Calculated with PBE in SIESTA: degree of spin polarisation near the Fermi level and maximum atomic spin moment for 13 crystals that contain scandium. Before these runs, each structure was relaxed with PBEsol.

| crystal | degree of spin polarisation (%) | max. spin moment of an atom (μB) |
|---|---|---|
| LaScFe2O6 (R32) | 77.20 | 2.62 |
| ScFe2BiO6 (P4/mmm) | 71.88 | 2.40 |
| ScCrH2 (Pmmm) | 12.58 | 2.36 |
| ScFeS3 (cubic perovskite) | 68.31 | 2.19 |
| ScFeGe (P-62m) | 48.28 | 1.98 |
| ScVAs2 (R-3m) | 78.80 | 1.84 |
| Sc2CoGeN4 (P-6m2) | 74.38 | 1.68 |
| ScV2AgO6 (I-42m) | 95.19 | 1.00 |
| ScTiGa2O6 (R3) | 97.46 | 0.82 |
| Sc2RuBiO6 (R3) | 97.02 | 0.75 |
| ScTiO3 (R-3c) | 80.89 | 0.70 |
| Sc2CoNiO6 (P4mm) | 44.12 | 0.62 |
| ScTi2BiO6 (P4/mmm) | 22.87 | 0.28 |

Of all entries, LaScFe2O6 has the largest maximum atomic spin moment, 2.62 μB, and ScTi2BiO6 the smallest maximum atomic spin moment, 0.28 μB. Between degree of spin polarisation near the Fermi level and maximum atomic spin moment the table shows no evident link. Mean maximum atomic spin moment: 2.30 μB for the 4 crystals that contain iron, 1.12 μB for the others.